Calculated distance to the site's neighbours and change in volume per atom for point defects in crystals that contain platinum

We run r2SCAN+SOC calculations in the unnamed plane-wave code on 13 point defects in crystals that contain platinum and collect their distance to the site's neighbours and change in volume per atom in the table below.

<table>
<tr><th>crystal</th><th>crystal structure</th><th>defect</th><th>mean distance to neighbours (Å)</th><th>change in volume (%)</th></tr>
<tr><td>PtSi</td><td>Pnma</td><td>12.5% Zr</td><td>2.760</td><td>3.4</td></tr>
<tr><td>Al6Ni3PtRu2</td><td>P4/mmm</td><td>16.7% Ge</td><td>2.801</td><td>1.5</td></tr>
<tr><td>AlPt3</td><td>Cu3Au type</td><td>Au-doped, cell of 32 atoms</td><td>2.778</td><td>0.5</td></tr>
<tr><td>PtS</td><td>P4_2/mmc</td><td>Pd-doped, cell of 32 atoms</td><td>2.334</td><td>0.1</td></tr>
<tr><td>Cu3Pt</td><td>Cu3Au type</td><td>Pd-doped, cell of 32 atoms</td><td>2.602</td><td>-0.1</td></tr>
<tr><td>In2Pt</td><td>antifluorite</td><td>Cd-doped, cell of 24 atoms</td><td>2.805</td><td>-0.1</td></tr>
<tr><td>AlPt</td><td>P2_13</td><td>Ni-doped, cell of 64 atoms</td><td>2.569</td><td>-0.5</td></tr>
<tr><td>CoPtO2</td><td>R-3m</td><td>Al-doped, cell of 28 atoms</td><td>1.919</td><td>-0.6</td></tr>
<tr><td>PtMo3</td><td>Pm-3n</td><td>Cu-doped, cell of 32 atoms</td><td>2.735</td><td>-0.7</td></tr>
<tr><td>InPt7</td><td>Fm-3m</td><td>Ge-doped, cell of 32 atoms</td><td>2.778</td><td>-0.7</td></tr>
<tr><td>Mg2TaPt3</td><td>P4/mmm</td><td>Zn-doped, cell of 24 atoms</td><td>2.780</td><td>-0.8</td></tr>
<tr><td>AgPtBi2</td><td>P-3m1</td><td>Mg-doped, cell of 36 atoms</td><td>2.847</td><td>-0.9</td></tr>
<tr><td>Pt2Si</td><td>P-62m</td><td>5.56% Ni</td><td>2.735</td><td>-0.9</td></tr>
</table>

Change in volume per atom goes up and down with no clear relation to distance to the site's neighbours in these crystals. With 2.760 Å for PtSi with 12.5% Zr and 2.735 Å for Pt2Si with 5.56% Ni, the distance to the site's neighbours barely differs, yet we get 3.4 % and -0.9 % for the change in volume per atom.